**Computed work function and density of states near the Fermi level for a set of films that contain titanium**

We report the work function and density of states near the Fermi level of 10 films that contain titanium. Every value results from a calculation with rev-vdW-DF2 in CP2K. A preceding relaxation with PBE provides the crystal structures used here.

| crystal | crystal structure | film | work function (eV) | DOS within 0.2 eV of the Fermi level (states/eV per atom) |
|---|---|---|---|---|
| TiW2(010) | Cmmm | 20.2 Å | 4.686 | 1.016 |
| Ti2Pd3(001) | Cmcm | 9.3 Å | 4.341 | 0.958 |
| TiNbP2(100) | Imm2 | 9.9 Å | 4.746 | 0.824 |
| TiNbSi4(110) | F222 | 4.2 Å | 4.388 | 0.749 |
| TiAl6Mo(010) | C2/m | 7.6 Å | 4.668 | 0.646 |
| TiWSi4(110) | F222 | 6.1 Å | 4.512 | 0.631 |
| ZrTiMo2Si4(100) | – | 8 Å, Zr at the surface | 4.087 | 0.624 |
| HfTiN2(100) | P4/nmm | 6.3 Å | 3.736 | 0.549 |
| ZrTi2N3(10-10) | P-3m1 | 8.0 Å | 4.229 | 0.540 |
| TiNb2CN2(110) | I4mm | 8.8 Å | 3.597 | 0.499 |

The table spans density of states near the Fermi level values between 0.499 states/eV per atom, for TiNb2CN2(110), and 1.016 states/eV per atom, for TiW2(010). A higher density of states near the Fermi level mostly goes with a larger work function in this set.

Compared with TiAl6Mo(010), Ti2Pd3(001) has a higher density of states near the Fermi level (0.958 states/eV per atom against 0.646 states/eV per atom), yet a smaller work function (4.341 eV against 4.668 eV), contrary to the trend. The 3 crystals that contain nitrogen have a mean density of states near the Fermi level of 0.529 states/eV per atom, and the remaining ones a mean density of states near the Fermi level of 0.778 states/eV per atom.